# Mean nearest-neighbour distances across crystals that contain oxygen

This table brings together 10 crystals that contain oxygen and reports their mean nearest-neighbour distances, which we compute with PET-OMAD-S in UPET 0.3.1. The mean atomic mass in the table follows from the formula and not from the calculations.

| crystal | mean atomic mass (u) | mean nearest-neighbour distance (Å) |
|---|---|---|
| LaLu2YO6 (Pm) | 67 | 2.2293 |
| Mg2SiO4 (spinel) | 20 | 1.7854 |
| TiSn3O8 (I-42m) | 44 | 1.9609 |
| GaInCu2O4 (C2/m) | 47 | 1.8910 |
| HfNbPb2O6 (Fm-3m) | 78 | 2.1882 |
| Ta2NbVO10 (Pm) | 48 | 1.8141 |
| Li2MoSnO6 (R-3) | 32 | 1.9355 |
| Al2GaInO6 (P-3m1) | 33 | 1.9168 |
| ZrHf3O8 (I-42m) | 63 | 2.0526 |
| Hg2O (Pn-3m) | 139 | 2.2041 |

LaLu2YO6 has the largest mean nearest-neighbour distance in the table, 2.2293 Å, and Mg2SiO4 the smallest, 1.7854 Å. On the whole, the mean atomic mass grows with the mean nearest-neighbour distance: where the mean nearest-neighbour distance is larger, the mean atomic mass is mostly higher too. Li2MoSnO6 and Ta2NbVO10 run against this trend: Li2MoSnO6 has the larger mean nearest-neighbour distance (1.9355 Å against 1.8141 Å), yet its mean atomic mass is lower, 32 u against 48 u. HfNbPb2O6 and Hg2O have nearly the same mean nearest-neighbour distance, 2.1882 Å and 2.2041 Å, but their mean atomic mass differs clearly: 78 u against 139 u.

The calculations say nothing about whether each of these crystals can be made, and some remain purely on paper.